Listed below are 8 point defects in crystals that contain niobium together with their maximum shift of a host atom, outward shift of the neighbours and defect formation energy, as calculated with PET-OMAD-S using UPET.

```
crystal,crystal structure,defect,max. shift of a host atom (Å),mean outward shift of neighbours (Å),defect formation energy (eV)
Nb10Si6C,P-31m,"Si-on-Nb antisite (site 1 of 3), cell of 34 atoms",0.140,-0.034,1.3
Nb2Se3,P2_1/m,"Se vacancy (5-fold site), cell of 29 atoms",0.239,0.129,3.4
Nb2AlC,P6_3/mmc,"Al-on-C antisite, −0.75% biaxial strain in the (0001) plane, cell of 32 atoms",0.183,0.180,5.6
NbAl10Mo,R-3,"Mo vacancy, cell of 47 atoms",0.102,0.010,3.0
NbW4,I4/mmm,"Nb-on-W antisite (next to 4 Nb and 4 W), cell of 25 atoms",0.014,0.014,0.1
Nb3CN2,P-6m2,"Nb vacancy (next to 3 C and 3 N), cell of 23 atoms",0.132,0.109,4.7
TaNbC2,P-6,"Ta vacancy (site 1 of 3), cell of 35 atoms",0.654,0.266,8.4
Hf2Ti3NbC6,C2/m,"C vacancy (next to 2 Hf, 1 Nb and 3 Ti), cell of 23 atoms",0.118,0.071,1.2
```

A crystal with a larger outward shift of the neighbours usually also has a higher defect formation energy, with some exceptions. One counterexample is the Nb-on-W antisite in NbW4, whose outward shift of the neighbours of 0.014 Å is larger than that of the Si-on-Nb antisite in Nb10Si6C (-0.034 Å). Its defect formation energy of 0.1 eV is nevertheless lower than the 1.3 eV found for the Si-on-Nb antisite in Nb10Si6C. All defects are treated as neutral, with energies given for atoms exchanged with the pure elements.